For 13 crystals that contain gallium, the band gap, density and volume per atom were calculated with PBE+D3(BJ), using GPAW. The results are collected in the following table. No calculation was needed for the mean atomic mass, which was obtained from the formula of each crystal.

```json
[
  {"crystal": "GaS", "structure": "rock salt", "band gap (eV)": 0.0, "density (g/cm³)": 4.82, "mean atomic mass (u)": 51, "volume per atom (Å³)": 17.5},
  {"crystal": "VGaSe2S2", "structure": "Pm", "band gap (eV)": 0.0, "density (g/cm³)": 4.87, "mean atomic mass (u)": 57, "volume per atom (Å³)": 19.5},
  {"crystal": "Ga2Cu2Se3S", "structure": "P3m1", "band gap (eV)": 0.0, "density (g/cm³)": 5.42, "mean atomic mass (u)": 67, "volume per atom (Å³)": 20.5},
  {"crystal": "Ga3AsP2", "structure": "P3m1", "band gap (eV)": 1.1, "density (g/cm³)": 4.46, "mean atomic mass (u)": 58, "volume per atom (Å³)": 21.5},
  {"crystal": "GaAuS2", "structure": "R3m", "band gap (eV)": 0.0, "density (g/cm³)": 6.18, "mean atomic mass (u)": 83, "volume per atom (Å³)": 22.2},
  {"crystal": "AlGa2As3", "structure": "I-4m2", "band gap (eV)": 0.9, "density (g/cm³)": 4.70, "mean atomic mass (u)": 65, "volume per atom (Å³)": 23.1},
  {"crystal": "GaCl3", "structure": "C2/m", "band gap (eV)": 3.4, "density (g/cm³)": 3.16, "mean atomic mass (u)": 44, "volume per atom (Å³)": 23.1},
  {"crystal": "Ga3SbAsP", "structure": "Cm", "band gap (eV)": 0.3, "density (g/cm³)": 5.04, "mean atomic mass (u)": 73, "volume per atom (Å³)": 24.0},
  {"crystal": "Ga6TeSe5", "structure": "Cm", "band gap (eV)": 0.7, "density (g/cm³)": 5.11, "mean atomic mass (u)": 78, "volume per atom (Å³)": 25.5},
  {"crystal": "AlGaSbAs", "structure": "P3m1", "band gap (eV)": 0.3, "density (g/cm³)": 4.73, "mean atomic mass (u)": 73, "volume per atom (Å³)": 25.7},
  {"crystal": "GaSbI", "structure": "P-3m1", "band gap (eV)": 0.0, "density (g/cm³)": 6.07, "mean atomic mass (u)": 106, "volume per atom (Å³)": 29.0},
  {"crystal": "GaInTeSe", "structure": "R3m", "band gap (eV)": 0.4, "density (g/cm³)": 5.51, "mean atomic mass (u)": 98, "volume per atom (Å³)": 29.5},
  {"crystal": "GaIn3Te2Se2", "structure": "Cm", "band gap (eV)": 0.2, "density (g/cm³)": 5.53, "mean atomic mass (u)": 103, "volume per atom (Å³)": 31.0}
]
```

- In most cases, a crystal with a higher mean atomic mass than another also had a larger volume per atom.
- This did not hold for Ga2Cu2Se3S and GaCl3. The mean atomic mass of Ga2Cu2Se3S was higher (67 u against 44 u), while its volume per atom was smaller (20.5 Å³ against 23.1 Å³).
- For the 3 crystals that contain tellurium, the mean volume per atom was 28.7 Å³. For the rest of the table it was 22.6 Å³.

Band gaps calculated with PBE+D3(BJ) are usually smaller than measured ones.